For 11 crystals of space group P4/mmm the calculated density and minimum direct gap are given below. The calculations used HSE06 and were run in VASP 6.6.1.

```
crystal,density (g/cm³),minimum direct gap (eV)
SrCa2SbN,4.094,0.944
LaMgNO,5.272,1.644
YMgNO,4.732,2.195
Sr2NbAlO6,5.478,2.513
ZrGe2SnO6,5.634,2.847
NaSr2AuO4,6.429,3.170
CaSn2PbO6,7.286,3.451
Ba2HfTiO6,7.339,3.454
ZrSnPb2O6,8.598,3.586
Ca2HfTiO6,5.359,3.702
Sr2HfTiO6,6.417,3.722
```

On the whole, the minimum direct gap rises with the density: where the density is higher, the minimum direct gap is mostly larger too. The tendency does not hold for NaSr2AuO4 and Ca2HfTiO6. Although NaSr2AuO4 has the higher density, 6.429 g/cm³ compared with 5.359 g/cm³, its minimum direct gap of 3.170 eV is smaller than the 3.702 eV of Ca2HfTiO6.

A further exception is Ba2HfTiO6 compared with Sr2HfTiO6. Although Ba2HfTiO6 has a higher density (7.339 g/cm³ versus 6.417 g/cm³), its minimum direct gap of 3.454 eV is smaller than the 3.722 eV found for Sr2HfTiO6. The highest density in the table belongs to ZrSnPb2O6 (8.598 g/cm³), the lowest to SrCa2SbN (4.094 g/cm³). The density hardly separates LaMgNO (5.272 g/cm³) from Ca2HfTiO6 (5.359 g/cm³), while the minimum direct gap does: 1.644 eV compared with 3.702 eV.

The calculations do not establish that each of these crystals can be made. Some of them are, for now, only on paper.